Calculated values of distance to the site's neighbours, substitution energy and change in volume per atom are given for 10 point defects in crystals that contain gold. All calculations were carried out in UPET at the PET-OMAD-S level.

| crystal | crystal structure | defect | mean distance to neighbours (Å) | substitution energy (eV) | change in volume (%) |
|---|---|---|---|---|---|
| Au5Sn | R32 | Hf-doped, cell of 24 atoms | 2.93 | -1.481 | 0.8 |
| Au | fcc | In-doped, cell of 27 atoms | 2.89 | -0.554 | 0.7 |
| ZrAu2 | I4/mmm | Cd-doped, cell of 27 atoms | 2.93 | 1.136 | 0.7 |
| CaAl8Au4Si | P4mm | Ag-doped, cell of 28 atoms | 2.58 | 1.070 | 0.2 |
| Mg3Au | P6_3/mmc | Cd-doped, −0.8% biaxial strain in the (0001) plane, cell of 32 atoms | 2.95 | 0.006 | -0.1 |
| AlGaAu | I-4m2 | Si-doped, +4.5% biaxial strain in the (001) plane, cell of 24 atoms | 2.87 | 0.417 | -0.5 |
| NaAu2 | cubic Laves | Cd-doped, cell of 24 atoms | 3.24 | 0.670 | -0.6 |
| Li3Au | Fm-3m | Ga-doped, cell of 32 atoms | 2.69 | -0.263 | -1.0 |
| In3Ni5AgAu7 | Amm2 | Ga-doped, cell of 32 atoms | 2.80 | -0.063 | -1.1 |
| Au5Sb | R32 | P-doped, cell of 24 atoms | 2.92 | 0.720 | -1.5 |

The substitution energy ranges from -1.481 eV for Hf-doped Au5Sn to 1.136 eV for Cd-doped ZrAu2. When the crystals are ordered by change in volume per atom, the values of the substitution energy show no clear trend.

Neutral defects are considered, with energies referenced to the pure elements for the atoms exchanged.